This table gives calculated values of the volume per atom, effective hole mass and maximum zone-centre phonon frequency without LO shift for 6 crystals that contain bismuth. All values come from PBE+D3(BJ) calculations run in the unnamed plane-wave code.

```
crystal            volume per atom (Å³)  hole mass (mₑ)  max. phonon at Γ, no LO shift (cm⁻¹)
Bi2I5Br (Cm)                       41.4             1.2                                142.79
ScBiTe2Se (R3m)                    28.8             0.2                                236.35
LiBiBr2Cl2 (Cmmm)                  28.3             0.7                                263.13
BaBiS2F (P4/nmm)                   24.4             0.8                                360.76
ScBiS2O (P4/nmm)                   19.8             0.2                                526.17
AgBiO2 (R-3m)                      18.5             1.5                                538.71
```

Ranked by maximum zone-centre phonon frequency without LO shift and ranked by volume per atom, the crystals come out in opposite orders, with no exceptions. The volume per atom ranges from 18.5 Å³ for AgBiO2 to 41.4 Å³ for Bi2I5Br.